### Computed ionisation energy and band gap of films that contain oxygen

The table lists 9 films that contain oxygen together with their ionisation energy and band gap. All values were calculated with LAK in VASP 6.6.1. A different method, PBEsol, was used to relax the structures first.

\begin{tabular}{lrrrr}
\hline
crystal & crystal structure & film & ionisation energy (eV) & band gap (eV) \\
\hline
ZrHfO4(100) & P2\_1 & 10.1 Å & 7.5 & 3.9 \\
SiGeO4(001) & P2\_1/c & 9.4 Å & 7.6 & 3.5 \\
GeSnO4(010) & Cmmm & 6.6 Å & 8.1 & 2.0 \\
Ge2SnO6(001) & C2/c & 10.6 Å & 7.6 & 1.9 \\
MgWO4(001) & P2/c & 4.9 Å & 8.2 & 5.0 \\
Ta2O5(110) & Cmmm & 11.1 Å & 6.8 & 3.1 \\
KSbO2(001) & C2/c & 4.6 Å & 4.7 & 2.7 \\
SnSiO4(010) & Cmmm & 12.9 Å & 7.6 & 2.2 \\
SrLaGaO4(100) & I4mm & 5.8 Å & 4.5 & 2.8 \\
\hline
\end{tabular}

- For the band gap, the two ends of the range are MgWO4(001) and Ge2SnO6(001). MgWO4(001) sits at the top with 5.0 eV, and Ge2SnO6(001) sits at the bottom with 1.9 eV.
- Knowing the band gap of a crystal here tells us little about its ionisation energy. The two are not clearly related.
- For the band gap, a mean of 2.0 eV holds for the 3 crystals that contain tin, and a mean of 3.5 eV for the others.